The values in the table below are the change in volume per atom and distance to the site's neighbours of 11 point defects in crystals that contain copper, calculated with SevenNet-0 using SevenNet.

```
crystal      crystal structure                      defect  change in volume (%)  mean distance to neighbours (Å)
ScGaCu2O4                P-3m1                    12.5% Cd                   1.3                            2.076
AlInCu2O4                 R-3m  Pb-doped, cell of 32 atoms                   1.7                            2.283
InCuO2                    R-3m  Hg-doped, cell of 28 atoms                   1.4                            2.408
Co2Cu                    P-3m1                    4.17% Fe                   0.1                            2.546
Cu                    P6_3/mmc                    2.78% Zn                   0.5                            2.575
MgBe8CdCu2               P-4m2  Au-doped, cell of 48 atoms                   1.2                            2.674
In4CuAg3Te8                P-4  Zn-doped, cell of 32 atoms                  −1.6                            2.699
Cu2Pt                    P-3m1  Au-doped, cell of 27 atoms                   0.5                            2.726
Al6CuAg                 P4/mmm  Pt-doped, cell of 32 atoms                   0.3                            2.796
In4CuAg                   I422  Pt-doped, cell of 24 atoms                  −1.8                            2.828
CuAg2Sn                   Pmmn                    12.5% In                  −0.3                            2.926
```

The distance to the site's neighbours and the change in volume per atom broadly run against each other here, so that a larger distance to the site's neighbours usually comes with a smaller change in volume per atom. Not every pair fits, though. Au-doped Cu2Pt has a distance to the site's neighbours of 2.726 Å and Co2Cu with 4.17% Fe one of 2.546 Å, so Au-doped Cu2Pt is the one with the larger distance to the site's neighbours, and still its change in volume per atom of 0.5 % is larger than the 0.1 % of Co2Cu with 4.17% Fe.

A further case is Pt-doped Al6CuAg set against Zn-doped In4CuAg3Te8. Even though the distance to the site's neighbours of Pt-doped Al6CuAg (2.796 Å) is larger than that of Zn-doped In4CuAg3Te8 (2.699 Å), its change in volume per atom is larger, at 0.3 % compared with −1.6 % for Zn-doped In4CuAg3Te8. With a distance to the site's neighbours of 2.699 Å, Zn-doped In4CuAg3Te8 is almost level with Au-doped Cu2Pt at 2.726 Å, but the change in volume per atom is −1.6 % for Zn-doped In4CuAg3Te8 and 0.5 % for Au-doped Cu2Pt.